The density and mean nearest-neighbour distance of crystals of space group P4/nmm

We calculated the density and mean nearest-neighbour distance of 10 crystals of space group P4/nmm with LDA in CP2K. The table reports the results. The mean atomic mass is not a result of the calculations. It follows directly from the formula.

\begin{tabular}{lrrr}
\hline
crystal & mean atomic mass (u) & density (g/cm³) & mean nearest-neighbour distance (Å) \\
\hline
NaMnAs & 50.95 & 4.65 & 2.6385 \\
TiNi & 53.28 & 6.98 & 2.4435 \\
ZrSiSe & 66.09 & 6.22 & 2.6581 \\
BSb & 66.28 & 6.31 & 2.1782 \\
ZnSe & 72.18 & 5.65 & 2.4845 \\
InP & 72.90 & 5.76 & 2.6633 \\
AlSb & 74.37 & 5.62 & 2.9321 \\
GaSb & 95.74 & 7.06 & 2.9954 \\
InSb & 118.29 & 7.18 & 2.9708 \\
CsRbSnI6 & 122.05 & 5.03 & 3.1082 \\
\hline
\end{tabular}

The mean nearest-neighbour distance is largest for CsRbSnI6 (3.1082 Å). It is smallest for BSb (2.1782 Å). As a rule, a higher mean atomic mass goes with a larger mean nearest-neighbour distance, though the rule need not hold for every pair. One exception is BSb. Its mean atomic mass of 66.28 u exceeds the 50.95 u of NaMnAs, but its mean nearest-neighbour distance (2.1782 Å) is smaller than that of NaMnAs (2.6385 Å). A further exception appears when ZnSe is compared with ZrSiSe. Here ZnSe shows the higher mean atomic mass (72.18 u against 66.09 u). Yet its mean nearest-neighbour distance of 2.4845 Å is smaller than the 2.6581 Å found for ZrSiSe. With LDA, volumes tend to come out slightly too small. Densities accordingly come out slightly too high.